For each of 15 crystals of space group P-3m1 that contain carbon, the table gives the elastic constant C33, shear modulus and lattice parameter a as calculated with SevenNet-l3i5 in SevenNet. Calculations of this kind do not show whether all of these crystals can be made, and some exist only on paper.

<table>
<tr><th>crystal</th><th>C33 (GPa)</th><th>shear modulus (GPa)</th><th>a (Å)</th></tr>
<tr><td>LiAuB2C2</td><td>89.72</td><td>49</td><td>2.72</td></tr>
<tr><td>Ti3V3Al2C4</td><td>184.05</td><td>72</td><td>3.02</td></tr>
<tr><td>Ti3Al2Mo3C4</td><td>301.54</td><td>79</td><td>3.05</td></tr>
<tr><td>Ti3Mo3Si2C4</td><td>260.52</td><td>81</td><td>3.09</td></tr>
<tr><td>HfTaC2</td><td>617.47</td><td>142</td><td>3.19</td></tr>
<tr><td>HfNbC2</td><td>602.94</td><td>138</td><td>3.20</td></tr>
<tr><td>Hf2TiC3</td><td>436.78</td><td>174</td><td>3.23</td></tr>
<tr><td>Hf3V3Al6C10</td><td>353.37</td><td>122</td><td>3.27</td></tr>
<tr><td>ZrHf2C2N</td><td>404.26</td><td>139</td><td>3.29</td></tr>
<tr><td>Hf3Ta3Al6C10</td><td>348.06</td><td>114</td><td>3.30</td></tr>
<tr><td>Hf3Nb3Al6C10</td><td>330.08</td><td>117</td><td>3.30</td></tr>
<tr><td>HfAl4C4</td><td>345.34</td><td>118</td><td>3.34</td></tr>
<tr><td>Al2SnC2</td><td>155.32</td><td>27</td><td>3.44</td></tr>
<tr><td>CaAl2C2</td><td>227.52</td><td>90</td><td>3.47</td></tr>
<tr><td>Dy2CF2</td><td>133.08</td><td>50</td><td>3.67</td></tr>
</table>

HfTaC2 has the highest elastic constant C33 (617.47 GPa), while LiAuB2C2 has the lowest elastic constant C33 (89.72 GPa). As a tendency, a higher elastic constant C33 goes with a higher shear modulus. For Ti3Al2Mo3C4 and CaAl2C2 the order is different: Ti3Al2Mo3C4 has the higher elastic constant C33 (301.54 GPa versus 227.52 GPa), while its shear modulus (79 GPa) is lower than that of CaAl2C2 (90 GPa). Splitting the table, the 8 crystals that contain hafnium give a mean elastic constant C33 of 429.79 GPa, and the rest give 193.11 GPa. The elastic constant C33 shows no steady trend down the group: Hf3V3Al6C10 353.37 GPa, Hf3Nb3Al6C10 330.08 GPa, Hf3Ta3Al6C10 348.06 GPa.